Calculated data: minimum direct gaps of 15 crystals of space group C2/m. Method: PBE. Program: Quantum ESPRESSO 7.5. Mean atomic mass does not depend on the calculations. The formula fixes it.

| crystal | minimum direct gap (eV) | mean atomic mass (u) |
|---|---|---|
| Li2CO3 | 4.750 | 12 |
| MgTiO3 | 2.930 | 24 |
| ZrSi3O8 | 3.036 | 25 |
| Al2Ga2SiO8 | 3.241 | 27 |
| Zn2P2O7 | 4.159 | 28 |
| Mg2Zn3O5 | 2.653 | 32 |
| Mg2SiSn2O8 | 2.495 | 34 |
| Na2LaYO4 | 3.979 | 42 |
| NaTi2BiO6 | 2.915 | 42 |
| AlBiO3 | 1.555 | 57 |
| Cu7AuO4 | 0.397 | 59 |
| Ba2LaNbO6 | 3.215 | 60 |
| Sr2HfPbO6 | 2.034 | 66 |
| TaPb2BiS6 | 0.695 | 100 |
| Pb3TeSe2 | 0.544 | 151 |

The largest minimum direct gap is that of Li2CO3, at 4.750 eV. The smallest minimum direct gap is that of Cu7AuO4, at 0.397 eV. The mean atomic mass mostly runs against the minimum direct gap. A larger minimum direct gap tends to mean a lower mean atomic mass. Ba2LaNbO6 goes against this: its minimum direct gap is larger than that of Mg2SiSn2O8 (3.215 eV against 2.495 eV), yet its mean atomic mass is higher (60 u against 34 u). A further case runs against the trend. Na2LaYO4 has a larger minimum direct gap than MgTiO3 (3.979 eV and 2.930 eV). Even so, the mean atomic mass of Na2LaYO4 is higher than that of MgTiO3 (42 u and 24 u).